### Table of work function and maximum atomic spin moment for films with (110) faces

The data set covers 10 films with (110) faces. For each crystal it gives work function and maximum atomic spin moment, calculated with r2SCAN using the unnamed code. The structures used here come from an earlier relaxation with PBEsol.

| crystal | crystal structure | film | work function (eV) | max. spin moment of an atom (μB) |
|---|---|---|---|---|
| ZrTi3CrN5(110) | I4mm | 8.6 Å | 2.719 | 2.680 |
| GdS(110) | rock salt | 3.9 Å | 3.151 | 7.195 |
| MnFePdSi(110) | F-43m | 8.2 Å | 4.562 | 3.866 |
| AlFe2Rh(110) | – | 8 Å, Rh at the surface | 4.564 | 3.345 |
| Fe3Sn(110) | Fm-3m | 8.4 Å | 4.585 | 2.877 |
| NiPd(110) | P4/mmm | 9.4 Å | 4.878 | 1.071 |
| FeCo(110) | CsCl type | 9.9 Å | 4.955 | 3.091 |
| CoPd(110) | Pmmm | 4.2 Å | 4.989 | 2.191 |
| FeCo2Pt(110) | Pmmm | 8.4 Å | 4.999 | 3.119 |
| NdB6(110) | Pm-3m | 5.8 Å | 5.092 | 3.298 |

The maximum atomic spin moment ranges from 1.071 μB for NiPd(110) to 7.195 μB for GdS(110). Knowing the maximum atomic spin moment of a crystal here says little about its work function.